Data set on crystals of space group I-4m2, with volume per atom and minimum direct gap

Listed are 10 crystals of space group I-4m2 with their volume per atom and minimum direct gap, as calculated in ABINIT with PBEsol.

```
crystal    volume per atom (Å³)  minimum direct gap (eV)
HfGeO4                     12.2                    3.400
HfTiO4                     12.5                    2.562
ZrTiO4                     12.8                    2.530
Al2GaAsP2                  21.1                    1.616
Al2BP3                     17.3                    0.891
ZnCd2Se3                   26.1                    0.614
AlIn2As2P                  25.4                    0.581
Cu2AgCl3                   20.6                    0.293
AlIn2Sb2P                  29.5                    0.200
AlB2Sb3                    21.3                    0.194
```

The volume per atom ranged from 12.2 Å³ for HfGeO4 to 29.5 Å³ for AlIn2Sb2P. In most pairs of crystals, the one with the larger minimum direct gap had the smaller volume per atom. Against this tendency, ZnCd2Se3 had a larger minimum direct gap than Cu2AgCl3 (0.614 eV and 0.293 eV) but a larger volume per atom (26.1 Å³ and 20.6 Å³). Crystals that contain oxygen, 3 in all, averaged 12.5 Å³ in volume per atom, against 23.0 Å³ for the remaining ones.